Surface energy and band gap of films that contain selenium

We collect here the surface energy and band gap of 12 films that contain selenium. Each value was computed with r2SCAN using VASP.

```
crystal,crystal structure,film,surface energy (J/m²),band gap (eV)
Ag4TeSe5(110),I4/m,6.2 Å,0.451,0.000
PdAsSe(110),P2_13,12.9 Å,0.750,0.000
MgZnSe2(10-10),R-3m,6.6 Å,0.474,0.582
Cd2Hg2Te3Se(11-20),R3m,11.6 Å,0.206,0.902
CdHg2Te2Se(11-20),P3m1,9.2 Å,0.172,1.161
Sc2Ge2Te4Se(010),Cm,11.5 Å,0.170,1.344
MgHgSe2(11-20),R3m,8.6 Å,0.341,1.752
Cd3Se2S(010),Cmc2_1,3.7 Å,0.301,2.221
Zn3Hg2SeS4(11-20),R3m,4.0 Å,0.258,2.268
ZnBeCdSe3(11-20),P3m1,7.9 Å,0.277,2.437
Cd5SeS4(100),Imm2,4.2 Å,0.370,2.447
CaSe(001),rock salt,8.8 Å,0.450,2.737
```

No systematic trend links the surface energy to the band gap in this set. The surface energy ranges from 0.170 J/m² for Sc2Ge2Te4Se(010) to 0.750 J/m² for PdAsSe(110). With 0.451 J/m² and 0.450 J/m², the surface energies of Ag4TeSe5(110) and CaSe(001) are close. Their band gaps of 0.000 eV and 2.737 eV are not.